# Computed band gap and formation energy for a set of crystals that contain carbon

For 9 crystals that contain carbon, the band gap and formation energy were calculated with HSE06. The program used was VASP. The table below shows the results. Only the mean atomic mass does not come from the calculations. It is computed from the formula.

| crystal | structure | mean atomic mass (u) | band gap (eV) | formation energy (eV/atom) |
|---|---|---|---|---|
| NaLi3C2O6 | P-3m1 | 13.65 | 5.11 | -1.78 |
| ZnP2C | I-42d | 34.83 | 1.58 | 0.50 |
| MgCN2 | P6_3/mmc | 16.08 | 5.04 | -0.68 |
| Mg2HgC3N6 | C2/m | 30.77 | 2.67 | -0.27 |
| Ta3MoC4 | Pm-3m | 85.86 | 0.00 | -0.49 |
| Na3LiC2O6 | P-6m2 | 16.33 | 4.89 | -1.76 |
| Na2CO3 | P6_3/mmc | 17.66 | 5.00 | -1.79 |
| Na4P3C4N | Amm2 | 20.58 | 3.37 | 0.44 |
| Li2SeC2SN2 | P1 | 22.12 | 5.39 | -0.35 |

The mean atomic mass and the band gap tend to move in opposite directions: a higher mean atomic mass usually goes with a smaller band gap. Compare Li2SeC2SN2 and Na3LiC2O6. Li2SeC2SN2 has the higher mean atomic mass, 22.12 u against 16.33 u. Its band gap, however, is larger: 5.39 eV against 4.89 eV. Of all crystals in the table, Li2SeC2SN2 has the largest band gap and Ta3MoC4 the smallest. These calculations say nothing about whether every crystal listed can actually be made. Some are known only from calculations.